Below are 12 crystals that contain nitrogen with their c-axis product of resistivity and mean free path and c-axis Drude plasma energy. The values come from calculations with r2SCAN, run in the unnamed plane-wave code. The structures were relaxed with PBEsol before these calculations.

```
crystal	c-axis product of resistivity and mean free path (×10⁻¹⁶ Ω m²)	c-axis Drude plasma energy (eV)
Hf2CN (R-3m)	10.7	6.83
Nb2VCN2 (I4mm)	9.4	5.03
Ti2VCN2 (I4mm)	17.5	3.44
RuWN (P4/nmm)	18.0	3.59
WMoN (I-4m2)	10.8	4.57
TiMoN (I-4m2)	17.3	2.92
ZrHfN2 (R3m)	12.9	5.24
RbN2 (I4/mmm)	10.7	4.31
HfVN2 (R3m)	25.3	2.55
HfTiN2 (R3m)	13.7	4.40
NbAlCN (P3m1)	18.6	2.51
ZrWN (P4/nmm)	16.0	3.08
```

Most pairs of crystals follow one pattern. The one with the larger c-axis product of resistivity and mean free path has the lower c-axis Drude plasma energy. ZrHfN2 and RbN2 go against this. The c-axis product of resistivity and mean free path of ZrHfN2 is larger, 12.9 ×10⁻¹⁶ Ω m² against 10.7 ×10⁻¹⁶ Ω m². Yet its c-axis Drude plasma energy is higher, 5.24 eV against 4.31 eV. Some of these crystals exist only on paper. Calculations of this kind do not show which ones can be made.